**Crystals that contain bismuth and their Poisson's ratios**

For 13 crystals that contain bismuth, the table gives the Poisson's ratios. The calculations used LDA as implemented in CP2K 2026.2. The column for mean atomic mass is derived from the formula alone.

| crystal | structure | Poisson's ratio | mean atomic mass (u) |
|---|---|---|---|
| GeBi2Te3S | R3m | 0.2455 | 129.35 |
| ScAlBi2O6 | P-6m2 | 0.3555 | 58.59 |
| Ni3Sn2Bi2 | Cm | 0.3286 | 118.78 |
| Bi3SbS6 | R3m | 0.2382 | 94.11 |
| Al4Bi2SbAs | P-42m | 0.2608 | 90.32 |
| GaIn2Bi2P | I-4m2 | 0.3022 | 124.72 |
| BiSbTe3 | P2/m | 0.2460 | 142.71 |
| Ca4Bi2O | I4/mmm | 0.2239 | 84.90 |
| Ca6PbBiN2 | Fm-3m | 0.1900 | 68.47 |
| GeBi2Te2S2 | R3m | 0.2379 | 115.70 |
| BiSbTe3 | R3m | 0.2454 | 142.71 |
| ScGeBiTe4 | R3m | 0.2428 | 119.57 |
| Bi3Sb | Pm | 0.2854 | 187.17 |

The highest Poisson's ratio in the table is that of ScAlBi2O6, 0.3555. The lowest is that of Ca6PbBiN2, 0.1900. The mean atomic mass shows no clear trend with the Poisson's ratio.